### Density of states near the Fermi level and work function of films that contain tin: calculated values

Calculations with r2SCAN in GPAW 26.7.0 gave the density of states near the Fermi level and work function shown below for 13 films that contain tin. Structural relaxation was done separately, with PBE, prior to these calculations.

```
crystal         crystal structure                     film  DOS within 0.2 eV of the Fermi level (states/eV per atom)  work function (eV)
CuSnAs2(110)                I-42d                    8.2 Å                                                      0.408                 4.9
AlGaSn(001)                     –   9 Å, Sn at the surface                                                      0.489                 4.1
Ge3Sn4(001)                  C2/m                   18.5 Å                                                      0.455                 4.3
Ge2Sn(10-11)                P-3m1          7.0 Å, H-capped                                                      0.037                 4.3
ZnPtSn2(10-10)              P-3m1                   15.2 Å                                                      0.390                 4.4
Sn2Pb3(0001)                    –  15 Å, Sn at the surface                                                      0.628                 4.1
GaSn(100)                       –  11 Å, Sn at the surface                                                      0.471                 4.2
CuAg2Sn(010)               P2_1/m                    9.3 Å                                                      0.268                 4.5
Y2AlGe2Sn(100)                  –   10 Å, Y at the surface                                                      0.415                 3.1
Ga2SnPb(100)                    –  11 Å, Pb at the surface                                                      0.532                 4.0
YAuSn(10-10)                    –   8 Å, Sn at the surface                                                      0.437                 4.6
Li5Sn2(0001)                 R-3m                    6.6 Å                                                      0.400                 2.8
AuSn(10-10)             NiAs type                    3.8 Å                                                      0.630                 4.5
```

Sorting by density of states near the Fermi level gives no clear ordering of the work function. Mean density of states near the Fermi level: 0.302 states/eV per atom for the 3 crystals that contain germanium, 0.465 states/eV per atom for the rest.